Below are the maximum gap near the Fermi level, substitution energy and distance to the site's neighbours of 8 germanium-doped crystals. All values come from calculations with PBE in VASP.

```
crystal,crystal structure,defect,max. gap near the Fermi level (eV),substitution energy (eV),mean distance to neighbours (Å)
ZrHfSi2O8,I-4,"Ge-doped, cell of 24 atoms",4.213,3.23,1.7775
Al2Ga2SiO8,Cm,"Ge-doped, cell of 26 atoms",2.219,5.55,2.0709
Cs2SnI6,Fm-3m,"Ge-doped, cell of 36 atoms",2.186,1.16,2.7926
Al4AsP3,P-4m2,"Ge-doped, +1.5% biaxial strain in the (001) plane, cell of 32 atoms",1.141,2.25,2.4958
Al2In3P5,R3m,"Ge-doped, cell of 30 atoms",0.655,1.68,2.5552
AlInS3,R32,"Ge-doped, cell of 30 atoms",0.580,1.23,2.5886
VCoSi,half-Heusler,"Ge-doped, cell of 24 atoms",0.565,0.49,2.3814
Al3GaIn2N6,P3m1,"Ge-doped, cell of 36 atoms",0.378,3.30,1.9527
```

At 5.55 eV, the substitution energy of Ge-doped Al2Ga2SiO8 is the highest in the set. That of Ge-doped VCoSi, 0.49 eV, is the lowest. Taken over the whole table, a smaller distance to the site's neighbours is mostly found together with a higher substitution energy. Compare Ge-doped Al2Ga2SiO8 and Ge-doped ZrHfSi2O8. Although the substitution energy of Ge-doped Al2Ga2SiO8 is higher (5.55 eV against 3.23 eV), its distance to the site's neighbours (2.0709 Å) is larger than the 1.7775 Å of Ge-doped ZrHfSi2O8. Here every defect is neutral, and atoms are exchanged with the pure elements when the energies are computed.